### Progress table: maximum atomic spin moment and maximum gap near the Fermi level of point defects in crystals that contain silicon

In this round I calculated maximum atomic spin moment and maximum gap near the Fermi level for 7 point defects in crystals that contain silicon using Quantum ESPRESSO with RPBE, and I list the values here. The starting point was a set of structures relaxed earlier with PBEsol.

\begin{tabular}{lrrrr}
\hline
crystal & crystal structure & defect & max. spin moment of an atom (μB) & max. gap near the Fermi level (eV) \\
\hline
Mg2SiSnN4 & I-4 & Sn vacancy, cell of 31 atoms & 0.520 & 0.9 \\
Si3Ge3N8 & P-6 & N vacancy (next to 3 Si), cell of 27 atoms & 0.049 & 2.1 \\
SiGeO4 & C222\_1 & Sb-doped, cell of 24 atoms & 0.198 & 2.4 \\
Si3GeO8 & C2 & Si vacancy (site 1 of 2), cell of 23 atoms & 0.766 & 2.8 \\
Si3N4 & P6\_3/m & 6.25\% C & 0.377 & 3.0 \\
ZnSiO3 & Imm2 & Zn vacancy, cell of 29 atoms & 0.259 & 3.1 \\
HfSiO4 & I4\_1/a & H interstitial, cell of 25 atoms & 0.136 & 4.9 \\
\hline
\end{tabular}

I see no clear relation between maximum atomic spin moment and maximum gap near the Fermi level in this table. Among these results, the N vacancy in Si3Ge3N8 has the smallest maximum atomic spin moment (0.049 μB) and the Si vacancy in Si3GeO8 the largest maximum atomic spin moment (0.766 μB).